**Films with (11-20) faces that contain antimony: surface energy, ionisation energy and minimum direct gap**

Below are 18 films with (11-20) faces that contain antimony. For each, the table gives surface energy, ionisation energy and minimum direct gap, calculated with r2SCAN in GPAW.

```
crystal            crystal structure   film  surface energy (J/m²)  ionisation energy (eV)  minimum direct gap (eV)
CsSbF6(11-20)                    R-3  7.6 Å                  0.105                    10.0                      6.8
PbSbAsO6(11-20)                 P312  7.8 Å                  0.962                     7.5                      3.1
Al2SbP(11-20)                    R3m  4.1 Å                  0.553                     5.8                      2.2
Al4SbAs2P(11-20)                P3m1  8.2 Å                  0.654                     5.4                      1.7
Al2SbAs(11-20)                  P3m1  8.4 Å                  0.591                     5.4                      1.7
AlInSbP(11-20)                  P3m1  8.5 Å                  0.555                     5.4                      1.6
AlGa2Sb2As(11-20)               P3m1  4.2 Å                  0.477                     5.3                      1.8
B3SbAs2(11-20)                  P3m1  7.0 Å                  1.315                     5.2                      0.9
AlGaSbAs(11-20)                  R3m  6.3 Å                  0.695                     5.2                      0.5
In2SbAs(11-20)                   R3m  4.5 Å                  0.392                     5.2                      1.8
InAlSb2(11-20)                  P3m1  8.9 Å                  0.455                     5.1                      1.7
GaIn2Sb2As(11-20)               P3m1  4.4 Å                  0.402                     5.1                      1.7
InSb(11-20)                 wurtzite  9.2 Å                  0.386                     5.0                      1.4
AlIn2Sb3(11-20)                 P3m1  6.8 Å                  0.518                     5.0                      0.8
AlIn2SbP2(11-20)               P-3m1  3.8 Å                  0.409                     4.9                      0.5
AlGa2Sb3(11-20)                 P3m1  8.8 Å                  0.585                     4.9                      1.4
GaInSb2(11-20)                   R3m  6.8 Å                  0.500                     4.8                      0.7
SrHfSb2(11-20)                  R-3m  8.4 Å                  0.771                     3.9                      0.4
```

CsSbF6(11-20) has the largest minimum direct gap in the table, at 6.8 eV. SrHfSb2(11-20) has the smallest minimum direct gap, at 0.4 eV. As a rule, a larger minimum direct gap goes with a higher ionisation energy. Some crystals may not follow it. Take AlGa2Sb3(11-20) and AlGaSbAs(11-20). AlGa2Sb3(11-20) has the larger minimum direct gap, 1.4 eV against 0.5 eV. But its ionisation energy is lower, 4.9 eV against 5.2 eV.